### Computed mean nearest-neighbour distance and density of states near the Fermi level across films that contain magnesium

We report here the mean nearest-neighbour distance and density of states near the Fermi level of 16 films that contain magnesium. Each value comes from a PBEsol calculation run in the unnamed plane-wave code.

| crystal | crystal structure | film | mean nearest-neighbour distance (Å) | DOS within 0.2 eV of the Fermi level (states/eV per atom) |
|---|---|---|---|---|
| Mg2ZnSi2(001) | P2/c | 10.0 Å | 2.56 | 0.16 |
| LaMg2Zn2(100) | I4/mmm | 4.3 Å | 2.71 | 1.03 |
| MgHg2(001) | C2/m | 20.3 Å | 2.93 | 0.39 |
| MgAl2Cu(001) | Cmcm | 3.5 Å | 2.51 | 0.77 |
| Mg3Fe3Br2F10(100) | – | 10 Å, Br at the surface | 2.07 | 0.58 |
| Li5Mg2(110) | – | 11 Å, Mg at the surface | 3.02 | 0.54 |
| BaMgAgGe2(100) | I-4m2 | 6.8 Å | 2.74 | 0.49 |
| Mg3RuC4(100) | Immm | 8.5 Å | 1.80 | 0.37 |
| MgTi3Pd2(101) | – | 12 Å, Mg at the surface | 2.68 | 0.88 |
| MgNi2Sn(110) | Heusler | 12.9 Å | 2.58 | 0.51 |
| MgAl2Cu2(010) | – | 9 Å, Mg at the surface | 2.54 | 0.42 |
| Mg3Sn(0001) | – | 10 Å, Mg at the surface | 3.10 | 0.36 |
| MgCo2(10-10) | P6_3/mmc | 8.2 Å | 2.43 | 1.01 |
| CaMgSi2Ge2(11-20) | R3m | 5.8 Å | 2.55 | 0.53 |
| Mg3Au2B10(10-11) | – | 11 Å, Au at the surface | 1.92 | 0.18 |
| Li4MgHg2Ge(11-20) | R3m | 4.6 Å | 2.71 | 0.39 |

No clear connection between the mean nearest-neighbour distance and the density of states near the Fermi level can be seen in these data. The mean nearest-neighbour distance is almost equal for MgTi3Pd2(101) (2.68 Å) and Li4MgHg2Ge(11-20) (2.71 Å), whereas the density of states near the Fermi level is 0.88 states/eV per atom for the former and 0.39 states/eV per atom for the latter.